## Bulk modulus, shear modulus, maximum zone-centre phonon frequency without LO shift and Poisson's ratio of crystals of four elements

MACE calculations at the MACE-MPA-0 level were carried out for 10 crystals of four elements, and the resulting bulk modulus, shear modulus, maximum zone-centre phonon frequency without LO shift and Poisson's ratio are tabulated below.

```
crystal	structure	bulk modulus (GPa)	shear modulus (GPa)	max. phonon at Γ, no LO shift (cm⁻¹)	Poisson's ratio
Ti3Nb2C2N3	R3m	294	158.08	645.9	0.272
Ta2WSi4Ge2	C2	236	145.53	356.6	0.245
TaW2Si4Ge2	Cm	227	155.89	364.3	0.221
HfTi2NbO8	Cmm2	172	79.70	684.2	0.299
CoNi2IrGe4	Pm	139	59.13	253.3	0.314
MgZr2ZnO6	R3	139	66.70	695.6	0.293
Li2NbSbO6	R-3	132	91.58	802.1	0.218
Y2TaSbO8	Cm	112	70.59	839.0	0.239
GaIn5As3P3	Cm	62	26.13	314.2	0.315
Al2In4Sb3As3	C2	48	21.28	314.7	0.308
```

Where the bulk modulus is higher, the shear modulus is, as a rule, higher too. Against this trend, the shear modulus of CoNi2IrGe4 (59.13 GPa) is lower than that of Y2TaSbO8 (70.59 GPa), even though the bulk modulus of CoNi2IrGe4 (139 GPa) is higher than that of Y2TaSbO8 (112 GPa). For the 3 crystals that contain antimony, the bulk modulus averages 97 GPa, whereas the remaining crystals average 181 GPa. Among the crystals listed, Ti3Nb2C2N3 has the highest bulk modulus, at 294 GPa, and Al2In4Sb3As3 the lowest, at 48 GPa.